**Data for sheets that contain selenium: band gap and effective electron mass**

The 21 sheets that contain selenium below are listed with their band gap and effective electron mass, computed by GLLB-SC in GPAW. Structures: relaxed with PBE+D3(BJ) prior to these calculations.

| crystal | form | band gap (eV) | electron mass (mₑ) |
|---|---|---|---|
| Bi2Sb2Te5Se | 2 layers | 0.865 | 0.11 |
| BiSb3Te4Se2 | single layer | 1.285 | 0.12 |
| Bi2Se3 | 3 layers | 0.882 | 0.13 |
| As2Se3 | 2 layers | 1.317 | 0.13 |
| GaInSe2 | 4 layers | 1.133 | 0.16 |
| GaSe | single layer | 3.280 | 0.18 |
| InSe | single layer | 2.862 | 0.21 |
| W2SeS3 | single layer | 2.475 | 0.36 |
| HfSe2 | 3 layers | 1.056 | 0.37 |
| Sn2SeS3 | single layer | 2.002 | 0.38 |
| InBiSe3 | 3 layers | 1.117 | 0.38 |
| GeSn3Se4S4 | single layer | 1.152 | 0.40 |
| W2Se3S | single layer | 2.292 | 0.40 |
| W2MoSe3S3 | single layer | 2.334 | 0.45 |
| ZrSeS | single layer | 1.466 | 0.45 |
| YInSe2S | 3 layers | 0.917 | 0.51 |
| HfSnSe4 | single layer | 1.282 | 0.52 |
| PtSnSeS3 | single layer | 2.078 | 0.52 |
| MoTeSe | 3 layers | 0.741 | 0.58 |
| Mo2Se3S | single layer | 2.186 | 0.58 |
| MoSe2 | 2 layers | 1.675 | 0.70 |

MoSe2 has the largest effective electron mass in the table, 0.70 mₑ. The smallest is that of Bi2Sb2Te5Se, 0.11 mₑ. No clear relation between effective electron mass and band gap appears in this table. The 4 crystals that contain molybdenum have a mean effective electron mass of 0.58 mₑ, the remaining ones 0.31 mₑ.